# Volume per atom and Young's modulus across crystals of space group Pmmm

This brief covers 15 crystals of space group Pmmm. For each, it gives volume per atom and Young's modulus. The values come from PET-OMAD-S calculations run in UPET.

```
crystal      volume per atom (Å³)  Young's modulus (GPa)
TiSi3O8                     8.514                    415
MgTiB4                      8.850                    410
YTaB4                      10.177                    436
YNbB4                      10.265                    425
NbV2WGe8                   14.871                    263
MoSnO4F2                   15.140                    179
Ti3NbSi2Ge2                15.185                    118
ZrWO4F2                    15.782                    182
ZrTiSi2                    15.785                    130
Ti3NbGe4                   15.831                    106
Ta3Al5                     15.955                    214
CaZn2SbN                   17.385                    107
ZrTaGe2                    17.526                    147
Hf2SiGe                    17.741                    109
Ti2CdPb                    18.953                    105
```

- No crystal here exceeds Ti2CdPb in volume per atom, at 18.953 Å³. None falls below TiSi3O8, at 8.514 Å³.
- The trend is negative. A higher Young's modulus usually comes with a smaller volume per atom.
- Not every pair fits. For Ta3Al5, the Young's modulus is 214 GPa, higher than the 118 GPa of Ti3NbSi2Ge2. Its volume per atom of 15.955 Å³ is larger than the 15.185 Å³ of Ti3NbSi2Ge2.
- Another departure involves ZrTaGe2 and Ti3NbGe4. With 147 GPa, ZrTaGe2 exceeds the 106 GPa of Ti3NbGe4 in Young's modulus. The volume per atom of ZrTaGe2 still does not follow. At 17.526 Å³, it is larger than the 15.831 Å³ of Ti3NbGe4.
- A mean volume per atom of 9.764 Å³ holds for the 3 crystals that contain boron. The remaining ones average 15.722 Å³.